Calculations with r2SCAN+D3(BJ) in VASP 6.6.1 gave the density, mean nearest-neighbour distance and band gap listed here. The table holds 9 crystals that contain sulfur.

```
crystal	structure	density (g/cm³)	mean nearest-neighbour distance (Å)	band gap (eV)
HgS	P3_121	9.2	2.659	0.000
W2MoSe2S4	Cm	7.4	2.426	1.107
Pt2SnS6	P-31m	6.2	2.409	1.459
ZrSn2Se3S3	Cm	4.9	2.601	0.651
ZrSeS	R3m	4.7	2.623	0.405
ZnIn2S4	P6_3mc	4.4	2.435	0.576
SrBiAsS6	P312	4.1	2.460	0.227
MgS	rock salt	2.7	2.580	3.488
BeS	P-3m1	2.2	2.081	4.021
```

The largest mean nearest-neighbour distance in the table belongs to HgS. The smallest belongs to BeS. Sort the crystals by mean nearest-neighbour distance. The band gap then mostly falls along the list. So a larger mean nearest-neighbour distance tends to go with a smaller band gap. ZrSn2Se3S3 and SrBiAsS6 are one exception. The mean nearest-neighbour distance of ZrSn2Se3S3 is larger (2.601 Å against 2.460 Å). But its band gap is larger (0.651 eV against 0.227 eV). Compare also MgS with W2MoSe2S4. The mean nearest-neighbour distance is larger for MgS (2.580 Å) than for W2MoSe2S4 (2.426 Å). The band gap of MgS (3.488 eV) is nevertheless larger than that of W2MoSe2S4 (1.107 eV). Compare ZrSn2Se3S3 and MgS. The mean nearest-neighbour distance is almost equal (2.601 Å, 2.580 Å). The band gap is not (0.651 eV, 3.488 eV).